We calculated the density of states near the Fermi level, net spin moment per atom and degree of spin polarisation near the Fermi level of 6 crystals that contain manganese. The method was OFR2, and the runs were done in VASP. All structures had already been relaxed with PBEsol. The values here were calculated on those structures. The mean atomic mass is not a calculated result. It follows directly from the formula.

| crystal | structure | DOS within 0.2 eV of the Fermi level (states/eV per atom) | net moment per atom (μB) | degree of spin polarisation (%) | mean atomic mass (u) |
|---|---|---|---|---|---|
| Mn3Si | Pm-3n | 1.3 | 0.56 | 44.76 | 48 |
| MnFe | R-3m | 1.1 | 0.69 | 14.55 | 55 |
| Mn4Co3Ni | P4/mmm | 0.7 | 2.12 | 73.05 | 57 |
| Mn4Co3Pt | P4/mmm | 0.7 | 2.13 | 91.37 | 74 |
| Mn3N2 | I4/mmm | 0.6 | 1.37 | 43.90 | 39 |
| Mn2PdPt | Pmmm | 0.3 | 2.21 | 21.65 | 103 |

Sorting by degree of spin polarisation near the Fermi level does not sort the net spin moment per atom. The two look unrelated in this set of crystals. In the table, Mn4Co3Pt has the highest degree of spin polarisation near the Fermi level. That value is 91.37 %. At the other end sits MnFe, with 14.55 %. Compare Mn3Si and Mn3N2. Their degree of spin polarisation near the Fermi level is nearly the same, 44.76 % and 43.90 %. Their net spin moment per atom is clearly different, 0.56 μB and 1.37 μB.